Calculated band gaps of crystals that contain arsenic

For 8 crystals that contain arsenic I calculated the band gaps with PBEsol+D3(BJ), using GPAW, and the following table sets out the results. For the structures I relied on a prior relaxation with PBE, a separate method from the one behind these numbers. The column with the mean atomic mass needs no calculation, since the formula already fixes it.

| crystal | mean atomic mass (u) | band gap (eV) |
|---|---|---|
| BeGeAs2 (R3m) | 57.87 | 0.0 |
| GaInAs2 (Pmc2_1) | 83.60 | 0.0 |
| Ga2InSb2As (P3m1) | 95.45 | 0.0 |
| Ca3Hg3As2P (P-6) | 100.31 | 0.0 |
| GaInAsP (Pmc2_1) | 72.61 | 0.3 |
| Mg3SbAs (Pmm2) | 53.92 | 0.4 |
| AlGa2AsPN (C222_1) | 47.72 | 0.7 |
| Cs2AsPH4O8 (Pm) | 31.48 | 4.1 |

As a rough rule, the larger the band gap, the lower the mean atomic mass, with some exceptions. Not every pair fits. For GaInAsP and BeGeAs2 the band gap is 0.3 eV and 0.0 eV, the mean atomic mass 72.61 u and 57.87 u, so GaInAsP has the higher mean atomic mass in spite of its larger band gap.